Crystals that contain tantalum and their product of resistivity and mean free path and Fermi velocity

This table holds calculated values for 15 crystals that contain tantalum. It gives their product of resistivity and mean free path and Fermi velocity. PBEsol in VASP was used. The mean atomic mass is not a calculated result. It follows from the formula.

```
crystal                resistivity × mean free path (×10⁻¹⁶ Ω m²)  mean Fermi velocity (×10⁵ m/s)  mean atomic mass (u)
Ta3Nb (P2/m)                                                  4.8                           4.465                 158.9
Ta2Nb (CdI2 type)                                             5.4                           3.925                 151.6
TaNbMo2 (C2/m)                                                6.6                           6.682                 116.4
Ta3Ag (Cu3Au type)                                            6.6                           3.790                 162.7
TaAs2 (I4/mmm)                                                7.5                           9.021                 110.3
TaWC2 (Pmm2)                                                  8.3                           3.685                  97.2
TaAu3 (P4/mmm)                                                8.7                           6.727                 193.0
Ta2Ag (CdI2 type)                                             8.8                           4.782                 156.6
TaAlIr2 (P4/mmm)                                              9.0                           7.100                 148.1
TaNiSi (half-Heusler)                                         9.2                           3.881                  89.2
TaNbC2 (R3m)                                                 10.6                           5.414                  74.5
TiTaCoRu (Pmmm)                                              10.7                           3.382                  97.2
TaPd (P4/nmm)                                                11.5                           4.489                 143.7
TaSiN2 (P3m1)                                                11.8                           2.082                  59.3
TaVN2 (P-6m2)                                                19.1                           3.038                  65.0
```

The largest value of the product of resistivity and mean free path is 19.1 ×10⁻¹⁶ Ω m², for TaVN2. The smallest is 4.8 ×10⁻¹⁶ Ω m², for Ta3Nb. The product of resistivity and mean free path and the mean atomic mass tend to move in opposite directions. A larger product of resistivity and mean free path mostly goes with a lower mean atomic mass. Compare TaAu3 and Ta2Nb. TaAu3 has a larger product of resistivity and mean free path, 8.7 ×10⁻¹⁶ Ω m² against 5.4 ×10⁻¹⁶ Ω m². Yet its mean atomic mass is higher, 193.0 u against 151.6 u. The mean product of resistivity and mean free path is 6.8 ×10⁻¹⁶ Ω m² for the crystals that contain niobium. There are 4 of them. The mean for all other crystals is 10.1 ×10⁻¹⁶ Ω m².